Data brief: effective electron mass and minimum direct gap of crystals of four elements

The table lists the effective electron mass and minimum direct gap of 14 crystals of four elements, calculated with PBE in SIESTA. Structures come from an earlier relaxation with PBEsol. Unlike the other columns, the mean atomic mass comes from the formula alone.

```
crystal	electron mass (mₑ)	mean atomic mass (u)	minimum direct gap (eV)
ZrPbBi2O6 (R32)	2.93	81.24	1.1
ZnSnBi2O6 (R3)	1.04	69.80	3.3
LaLu2YO6 (P4/mmm)	0.69	67.38	1.1
ScGaSi2O7 (C2)	0.66	25.71	4.2
LaYSi2O7 (C2)	0.63	36.00	4.9
Pb5TeSe2S2 (I4mm)	0.54	138.57	0.4
TaPb2BiO6 (Fm-3m)	0.32	90.03	1.0
ScAl4GaN6 (Cm)	0.30	25.55	3.6
TaAlGe2O6 (Fm-3m)	0.28	44.92	2.0
LaMg2TaN4 (I-4m2)	0.23	53.06	0.6
Cd2SiGeO6 (R3)	0.23	42.15	2.2
SiGeSn2O8 (Immm)	0.23	38.84	1.3
BaSr2Sn3O9 (P4/mmm)	0.17	54.18	1.6
YGaInN3 (Imm2)	0.10	52.58	0.7
```

Values of minimum direct gap range from 0.4 eV for Pb5TeSe2S2 to 4.9 eV for LaYSi2O7. Where the minimum direct gap is larger, the mean atomic mass is mostly lower. For ZnSnBi2O6 and SiGeSn2O8 the order is different: ZnSnBi2O6 has the larger minimum direct gap (3.3 eV versus 1.3 eV), while its mean atomic mass (69.80 u) is higher than that of SiGeSn2O8 (38.84 u). The 4 crystals that contain silicon have a mean minimum direct gap of 3.2 eV, against 1.5 eV for the others.